Calculations with LDA in CP2K 2026.2 gave the density, band gap and formation energy of 16 crystals that contain sulfur, which are collected in this table.

| crystal | structure | density (g/cm³) | band gap (eV) | formation energy (eV/atom) |
|---|---|---|---|---|
| Ge3SnTe2S2 | P4/mmm | 5.75 | 0.0 | -0.089 |
| Ge2TeS | Cm | 5.63 | 0.5 | -0.184 |
| ZnGePbS4 | R3m | 5.10 | 0.0 | -0.412 |
| Co3Ni3Sn4S4 | Cm | 7.57 | 0.0 | -0.427 |
| ZnGeS2 | R-3m | 4.93 | 0.0 | -0.488 |
| Zn2Hg2SeS3 | P3m1 | 6.58 | 0.0 | -0.516 |
| Cd3SeS2 | I4/mmm | 6.54 | 0.0 | -0.537 |
| GaCd2AgSe2S2 | Fmm2 | 5.42 | 0.5 | -0.547 |
| Cd3Se2S | Imm2 | 5.52 | 0.5 | -0.574 |
| Ga8Se7S | P3m1 | 5.09 | 0.7 | -0.588 |
| ZnCdHgS3 | Imm2 | 5.85 | 0.5 | -0.611 |
| Ga2SeS | P-3m1 | 4.68 | 1.1 | -0.658 |
| YInMoGeS8 | I-4m2 | 3.75 | 0.0 | -0.687 |
| AlInS3 | P6_3/mmc | 3.96 | 1.0 | -0.900 |
| ZrMoS4 | Pmmn | 4.73 | 0.0 | -1.240 |
| Ca3SO6 | P2_1/m | 3.19 | 3.5 | -2.720 |

The highest formation energy in the table, -0.089 eV/atom, was found for Ge3SnTe2S2. The lowest, -2.720 eV/atom, was found for Ca3SO6. Crystals with a higher density mostly had a higher formation energy as well. The tendency did not hold for ZnCdHgS3 and ZnGeS2. ZnCdHgS3 had a density of 5.85 g/cm³ and a formation energy of -0.611 eV/atom, while ZnGeS2 had 4.93 g/cm³ and -0.488 eV/atom, so the higher density came with the lower formation energy. Another exception concerned Zn2Hg2SeS3 and Ge2TeS. Although Zn2Hg2SeS3 had the higher density, at 6.58 g/cm³ against 5.63 g/cm³, its formation energy was lower, at -0.516 eV/atom against -0.184 eV/atom for Ge2TeS.